# A table of density and effective electron mass for crystals that contain cadmium

This table shows the density and effective electron mass of 9 crystals that contain cadmium. None of the values is measured: all were calculated in SIESTA with PBEsol.

\begin{tabular}{lrr}
\hline
crystal & density (g/cm³) & electron mass (mₑ) \\
\hline
Zn3CdO4 (Cm) & 6.037 & 0.1 \\
Rb2CdPbCl6 (P4/mmm) & 3.739 & 0.4 \\
CdCS3 (R-3c) & 3.723 & 0.5 \\
CaMg2CdI2N2 (Cmm2) & 4.090 & 0.4 \\
Cd5Te3Se2 (I-4m2) & 5.739 & 0.1 \\
ScInCdO4 (R3m) & 5.780 & 0.2 \\
Mg2ZnCd5O8 (Cm) & 5.723 & 0.1 \\
Mg2CdHgTe4 (Cm) & 5.287 & 0.1 \\
MgZn6CdO8 (Imm2) & 5.284 & 0.2 \\
\hline
\end{tabular}

The density ranges from 3.723 g/cm³ for CdCS3 to 6.037 g/cm³ for Zn3CdO4. There is a tendency in the table for the effective electron mass to be smaller where the density is higher. We should not read too much into this tendency. For ScInCdO4 the density is 5.780 g/cm³ and for Mg2CdHgTe4 it is 5.287 g/cm³, so ScInCdO4 has the higher density. Its effective electron mass, however, is larger, at 0.2 mₑ against 0.1 mₑ. Among the crystals, 4 contain oxygen. Their mean density is 5.706 g/cm³, against 4.516 g/cm³ for the other crystals. It should be kept in mind that these calculations say nothing about whether every crystal here can be made. Some are known only as calculated structures.